We calculated the density and mean nearest-neighbour distance of 9 crystals of space group R3m that contain molybdenum with PET-OMAD-S in UPET 0.3.1. The table gives the values. The column for mean atomic mass was filled in from the formulas, not from the calculations.

```
crystal     mean atomic mass (u)  density (g/cm³)  mean nearest-neighbour distance (Å)
MoSi7C8                     24.3              3.8                                1.893
NaMoSO                      41.7              5.2                                2.263
TiMoN2                      43.0              6.1                                1.935
Ti2TaMoC4                   52.6              8.5                                2.162
Ti3Co7Mo3                   64.9              8.8                                2.453
HfFe2MoSb2                 104.9             10.1                                2.480
ZrHf3Mo8                   116.2             11.0                                2.802
Hf2TiMoN4                   69.6             11.0                                2.168
WMoN                        97.9             13.8                                2.142
```

A larger mean nearest-neighbour distance tended to go with a higher mean atomic mass in this set. The tendency did not hold for NaMoSO and WMoN. Although the mean nearest-neighbour distance of NaMoSO was larger (2.263 Å, compared with 2.142 Å), its mean atomic mass came out lower (41.7 u, compared with 97.9 u). For Ti3Co7Mo3 and HfFe2MoSb2, the mean nearest-neighbour distance was almost the same (2.453 Å and 2.480 Å), while the mean atomic mass was clearly different (64.9 u and 104.9 u). The mean nearest-neighbour distance ranged from 1.893 Å for MoSi7C8 to 2.802 Å for ZrHf3Mo8, so these two crystals had the smallest and the largest mean nearest-neighbour distance in the set.

These calculations did not show whether all of these crystals can be made, and some of them exist only on paper.